The table contains 20 crystals that contain oxygen together with their density and volume per atom, which were calculated with SevenNet-l3i5 in SevenNet. The mean atomic mass in the table was not a result of the calculations but followed directly from the formula of each crystal.

| crystal | mean atomic mass (u) | density (g/cm³) | volume per atom (Å³) |
|---|---|---|---|
| Cs6IClO2 (P-6m2) | 99.2 | 3.99 | 41.29 |
| ZrSi3O8 (P3m1) | 25.3 | 2.07 | 20.29 |
| SiGeP2O (P2_1) | 35.7 | 3.24 | 18.30 |
| In2Pb3O6 (I4/mmm) | 86.1 | 8.59 | 16.65 |
| Ba2LaTaO6 (C2/m) | 69.1 | 6.91 | 16.59 |
| Sc4PClO4 (C2/m) | 31.0 | 3.11 | 16.55 |
| BaSnO3 (Imma) | 60.8 | 6.88 | 14.69 |
| SrCaW2O8 (I-4) | 51.9 | 5.95 | 14.49 |
| InCuO2 (R-3m) | 52.6 | 6.16 | 14.19 |
| NbO2 (C2/m) | 41.6 | 4.93 | 14.04 |
| LaPO4 (I4_1/amd) | 39.0 | 4.62 | 14.00 |
| CaMoO4 (I4_1/a) | 33.3 | 4.07 | 13.60 |
| BaSrHfTiO6 (F-43m) | 54.7 | 6.69 | 13.58 |
| Ta2O5 (Cm) | 63.1 | 7.93 | 13.22 |
| Sr2NbRuO6 (C2/m) | 46.5 | 5.91 | 13.07 |
| Sr2MgWO6 (Fm-3m) | 47.9 | 6.16 | 12.93 |
| ZnGa2In2CuO8 (Pm) | 44.7 | 6.13 | 12.10 |
| Mg3ScGaO6 (R3m) | 25.8 | 3.61 | 11.86 |
| Al3GaCu4O8 (C2/m) | 33.3 | 5.27 | 10.49 |
| ZrHfSiGeO8 (I-4) | 41.5 | 6.66 | 10.36 |

Of all the crystals in the table, In2Pb3O6 had the highest density (8.59 g/cm³), and ZrSi3O8 had the lowest density (2.07 g/cm³). I found that a higher density usually went together with a higher mean atomic mass.

This did not hold for ZrHfSiGeO8 and Cs6IClO2. The density of ZrHfSiGeO8 was higher, 6.66 g/cm³ against 3.99 g/cm³, yet its mean atomic mass was lower, 41.5 u against 99.2 u. The atoms of Cs6IClO2 took up more room than those of ZrHfSiGeO8 (41.29 Å³ against 10.36 Å³ per atom), which made Cs6IClO2 less dense even though its atoms were heavier.